The table below lists mean nearest-neighbour distance, density of states near the Fermi level, work function and surface energy for 12 films with (001) faces, calculated with PBEsol in VASP.

| crystal | crystal structure | film | mean nearest-neighbour distance (Å) | DOS within 0.2 eV of the Fermi level (states/eV per atom) | work function (eV) | surface energy (J/m²) |
|---|---|---|---|---|---|---|
| PtS2(001) | Pnnm | 5.5 Å | 2.1707 | 0.6 | 5.076 | 0.492 |
| ScBi(001) | rock salt | 11.9 Å | 2.9346 | 0.2 | 4.239 | 0.568 |
| LuBi(001) | rock salt | 9.2 Å | 3.0118 | 0.2 | 3.917 | 0.606 |
| LaC2(001) | I4/mmm | 16.3 Å | 1.7175 | 0.4 | 4.199 | 0.929 |
| TiNiSi2(001) | Pmmn | 4.8 Å | 2.3542 | 0.6 | 3.953 | 1.262 |
| Al2CuPt(001) | P2_1 | 9.6 Å | 2.4850 | 0.3 | 4.493 | 1.379 |
| Mg3Ru2(001) | P4_132 | 5.2 Å | 2.5960 | 0.6 | 3.951 | 1.586 |
| Zn2Cu5(001) | C2/m | 17.5 Å | 2.4982 | 0.3 | 4.572 | 1.783 |
| AlNiRu(001) | Cmcm | 9.4 Å | 2.5032 | 1.1 | 4.746 | 2.320 |
| WMo2Si6(001) | Immm | 4.8 Å | 2.5372 | 0.8 | 4.818 | 2.868 |
| Co(001) | fcc | 6.9 Å | 2.3962 | 1.2 | 4.723 | 2.936 |
| ReW2(001) | Fmmm | 6.6 Å | 2.6410 | 1.0 | 4.944 | 3.643 |

- Of all entries, ReW2(001) shows the highest surface energy (3.643 J/m²) and PtS2(001) the lowest (0.492 J/m²).
- On the whole, the surface energy rises with the density of states near the Fermi level: where the density of states near the Fermi level is higher, the surface energy is mostly higher too.
- For PtS2(001) and Al2CuPt(001) the order is different: PtS2(001) has the higher density of states near the Fermi level (0.6 states/eV per atom versus 0.3 states/eV per atom), while its surface energy (0.492 J/m²) is lower than that of Al2CuPt(001) (1.379 J/m²).